Crystals of space group Amm2: calculated maximum zone-centre phonon frequency without LO shift, Debye temperature and bulk modulus

Using MACE at the MACE-MPA-0 level, we calculated the maximum zone-centre phonon frequency without LO shift, Debye temperature and bulk modulus of 6 crystals of space group Amm2. The results are tabulated below.

| crystal | max. phonon at Γ, no LO shift (cm⁻¹) | elastic Debye temperature (K) | bulk modulus (GPa) |
|---|---|---|---|
| SrHf2PbS6 | 383 | 244.2 | 53.1 |
| ScTaSn2O6 | 667 | 300.6 | 91.0 |
| ScTaGe2O6 | 668 | 326.5 | 93.3 |
| ScTaPb2O6 | 710 | 337.5 | 103.8 |
| Mn2Fe3Ni3Pt4 | 228 | 360.3 | 171.7 |
| PtWMoSi3 | 303 | 369.0 | 234.2 |

- Every crystal occupies the same position whether the table is sorted by bulk modulus or by Debye temperature.
- Averaged over the 3 crystals that contain tantalum, the bulk modulus is 96.0 GPa. The remaining crystals average 153.0 GPa.
- No monotonic trend in the bulk modulus is seen when a single element is taken down its group: ScTaGe2O6 93.3 GPa, ScTaSn2O6 91.0 GPa, ScTaPb2O6 103.8 GPa.
- The bulk modulus ranges from 53.1 GPa for SrHf2PbS6 to 234.2 GPa for PtWMoSi3.